For 10 crystals of space group P-3m1, the volume per atom and density given below were calculated at the PW91 level using SIESTA. The mean atomic mass column follows from the formulas and is not an outcome of the calculations.

| crystal | volume per atom (Å³) | density (g/cm³) | mean atomic mass (u) |
|---|---|---|---|
| P2O3 | 17.4 | 2.1 | 21.99 |
| KAgCl2 | 26.5 | 3.4 | 54.47 |
| LiAg5F6 | 14.0 | 6.5 | 55.02 |
| Al3Pd2 | 16.5 | 5.9 | 58.76 |
| RbAgCl2 | 28.3 | 3.9 | 66.06 |
| La2S3 | 27.2 | 4.6 | 74.80 |
| CsAgCl2 | 30.4 | 4.3 | 77.92 |
| Hf2TaC2N | 11.9 | 13.4 | 95.99 |
| IrRu6 | 14.0 | 13.5 | 114.09 |
| Ga3Pt2 | 17.2 | 11.6 | 119.87 |

Among the crystals listed, CsAgCl2 has the largest volume per atom (30.4 Å³) and Hf2TaC2N the smallest (11.9 Å³). The table shows volume per atom and density moving in opposite directions: where the volume per atom is larger, the density is mostly lower. The tendency does not hold for CsAgCl2 and P2O3. Although CsAgCl2 has a larger volume per atom (30.4 Å³, against 17.4 Å³ for P2O3), its density of 4.3 g/cm³ is higher than the 2.1 g/cm³ of P2O3. The atoms of CsAgCl2 are heavier on average than those of P2O3, at 77.92 u against 21.99 u. This accounts for the greater density of CsAgCl2, even though each of its atoms occupies more volume.